Calculations with PET-OMAD-S in UPET 0.3.1 yielded the Debye temperature and maximum zone-centre phonon frequency without LO shift of 14 crystals of four elements, which are listed below.

\begin{tabular}{lrrr}
\hline
crystal & structure & elastic Debye temperature (K) & max. phonon at Γ, no LO shift (cm⁻¹) \\
\hline
ZrSi4GeN8 & R3m & 939.4 & 905 \\
Mg2SiSnN4 & I-4 & 587.1 & 755 \\
Sc3Al3Ga2N8 & Cmm2 & 593.7 & 735 \\
VWAsC & R3m & 368.3 & 702 \\
Si3Ge3SnC & P3m1 & 407.9 & 701 \\
Ti3Mo3C2O4 & P-3m1 & 578.4 & 688 \\
LuZnAlC2 & P-4m2 & 442.2 & 639 \\
Ta2V2CN3 & P-6m2 & 592.5 & 620 \\
ZrTiMo2Si4 & Pm & 536.0 & 446 \\
ZrTi3Si2Ge2 & Pm & 499.2 & 432 \\
Mg2Zn2Te3Se & Fmm2 & 207.2 & 279 \\
HfZnCu2Se4 & I-4 & 189.3 & 235 \\
Y2GaSn2Bi & Amm2 & 183.0 & 182 \\
CdSnTeSe & P4/mmm & 211.5 & 146 \\
\hline
\end{tabular}

The maximum zone-centre phonon frequency without LO shift ranges from 146 cm⁻¹ for CdSnTeSe to 905 cm⁻¹ for ZrSi4GeN8. For most of the crystals, a higher maximum zone-centre phonon frequency without LO shift goes together with a higher Debye temperature.

An exception is VWAsC: its maximum zone-centre phonon frequency without LO shift (702 cm⁻¹) is higher than that of Ta2V2CN3 (620 cm⁻¹), yet its Debye temperature (368.3 K) is lower than that of Ta2V2CN3 (592.5 K). Averaged over the 3 crystals that contain selenium, the maximum zone-centre phonon frequency without LO shift is 220 cm⁻¹, and over the others 619 cm⁻¹.